# Calculated refractive index and maximum zone-centre phonon frequency without LO shift of crystals that contain oxygen

For 7 crystals that contain oxygen, the refractive index and maximum zone-centre phonon frequency without LO shift were calculated in the unnamed code with PBE+D3(BJ). The results are tabulated here. The mean atomic mass requires no calculation beyond the formula.

| crystal | long-wavelength refractive index | mean atomic mass (u) | max. phonon at Γ, no LO shift (cm⁻¹) |
|---|---|---|---|
| LiHO (P4/nmm) | 1.5 | 8.0 | 3754.69 |
| CdH2O2 (P-3m1) | 1.9 | 29.3 | 3665.64 |
| V2O5 (Pmmn) | 2.3 | 26.0 | 1026.97 |
| KNbO3 (P4mm) | 2.4 | 36.0 | 604.90 |
| AlCuO2 (R-3m) | 2.4 | 30.6 | 750.13 |
| HgO (P3_221) | 2.4 | 108.3 | 568.24 |
| AgBiO2 (R-3m) | 2.6 | 87.2 | 538.71 |

A higher refractive index mostly goes with a lower maximum zone-centre phonon frequency without LO shift in this table. For AgBiO2 the refractive index is 2.6, the highest refractive index listed. For LiHO it is 1.5, the lowest refractive index listed.